# Table of mean nearest-neighbour distance, density and formation energy for crystals of three elements

The table lists the mean nearest-neighbour distance, density and formation energy of 9 crystals of three elements. All values were calculated with PBE in ABINIT 10.8.3. Measured volumes are usually slightly smaller than those from PBE. So the calculated densities are slightly too low.

| crystal | structure | mean nearest-neighbour distance (Å) | density (g/cm³) | formation energy (eV/atom) |
|---|---|---|---|---|
| Ru4Si3Sn | R3 | 2.4526 | 8.73 | -0.39 |
| Zr3InN4 | Pm-3m | 2.3248 | 7.34 | -1.11 |
| AlInO3 | R-3c | 1.9629 | 6.14 | -2.15 |
| InAlSb2 | P3m1 | 2.7425 | 4.82 | -0.12 |
| YScO3 | R3c | 2.1068 | 4.63 | -3.52 |
| Ti5SiN8 | R-3m | 1.9548 | 4.25 | -1.20 |
| Si2SnO6 | C2 | 1.6666 | 3.37 | -2.25 |
| MgSiN2 | P3m1 | 1.7943 | 3.00 | -0.82 |
| Ti2SnO6 | C222 | 1.8292 | 2.69 | -2.42 |

- As a rule, a higher density goes with a larger mean nearest-neighbour distance in this table.
- Zr3InN4 and InAlSb2 form an exception. Zr3InN4 has the higher density of the two, with 7.34 g/cm³ against 4.82 g/cm³. Its mean nearest-neighbour distance, however, is smaller, with 2.3248 Å against 2.7425 Å.
- Another counterexample involves Si2SnO6 and Ti2SnO6. Of the two, Si2SnO6 has the higher density: 3.37 g/cm³, while Ti2SnO6 has 2.69 g/cm³. Still, Si2SnO6 has a mean nearest-neighbour distance of 1.6666 Å, which is smaller than the 1.8292 Å of Ti2SnO6.
- The largest mean nearest-neighbour distance belongs to InAlSb2. The smallest mean nearest-neighbour distance belongs to Si2SnO6.